**Computed mean nearest-neighbour distance and minimum direct gap in crystals of two elements**

For 12 crystals of two elements, the mean nearest-neighbour distance and minimum direct gap were calculated with rVV10, using the unnamed code. The values are collected below.

```
crystal	mean nearest-neighbour distance (Å)	minimum direct gap (eV)
CO2 (Pbcn)	1.17	6.3
Te2C (Pbcn)	1.93	0.7
Te2C (Pnma)	1.93	0.7
CoCl3 (P3_212)	2.27	1.0
SiP (C2/m)	2.29	1.1
MgCl2 (P4/mmm)	2.39	2.9
In2S3 (Cmc2_1)	2.52	0.9
InS (P6_3/mmc)	2.57	0.3
SbSe2 (C2/m)	2.59	0.6
BiSe2 (C2/m)	2.67	0.6
Sc2Se3 (Pnma)	2.77	0.3
GeTe (rock salt)	3.05	0.6
```

In most cases a crystal whose minimum direct gap is larger than another's has a mean nearest-neighbour distance that is smaller. Compare MgCl2 and Te2C (Pbcn): the minimum direct gap is 2.9 eV for MgCl2 and 0.7 eV for Te2C (Pbcn), while the mean nearest-neighbour distance is 2.39 Å and 1.93 Å. So here the larger minimum direct gap goes with the larger mean nearest-neighbour distance. The 3 crystals that contain carbon have a mean minimum direct gap of 2.6 eV, the others one of 0.9 eV.